Formation energy and density of states near the Fermi level of crystals that contain iron: calculated values

Calculations were carried out with VASP at the PBEsol level for 10 crystals that contain iron. The formation energy and density of states near the Fermi level obtained are listed below. The mean atomic mass was determined from the formula of each crystal, not from the calculations.

```
crystal                    formation energy (eV/atom)  DOS within 0.2 eV of the Fermi level (states/eV per atom)  mean atomic mass (u)
NaLaTaFeO6 (F-43m)                              -2.54                                                        0.4                    49
BaFeCoAs2 (I-4m2)                               -0.64                                                        0.6                    80
FeNi4 (C2/m)                                    -0.03                                                        1.2                    58
Fe4Ni (I4/m)                                     0.04                                                        1.0                    56
LuFePO (P4/nmm)                                 -2.13                                                        0.4                    69
Fe2CoNi2Pt3 (Pmmm)                              -0.16                                                        0.6                   109
Fe2NiAg (P3m1)                                   0.28                                                        0.9                    70
Fe2Co5Cu3 (P3m1)                                 0.07                                                        0.9                    60
FeCoPdIr (Pmmm)                                  0.06                                                        1.1                   103
BiFeO3 (cubic perovskite)                       -1.18                                                        0.5                    63
```

The extremes of the formation energy are given by Fe2NiAg with 0.28 eV/atom at the upper end and by NaLaTaFeO6 with -2.54 eV/atom at the lower end. Crystals with a higher density of states near the Fermi level tend to have a higher formation energy as well. FeNi4 goes against this: its density of states near the Fermi level is higher than that of Fe2NiAg (1.2 states/eV per atom against 0.9 states/eV per atom), yet its formation energy is lower (-0.03 eV/atom against 0.28 eV/atom). The mean formation energy is -1.95 eV/atom for the 3 crystals that contain oxygen and -0.05 eV/atom for those that do not.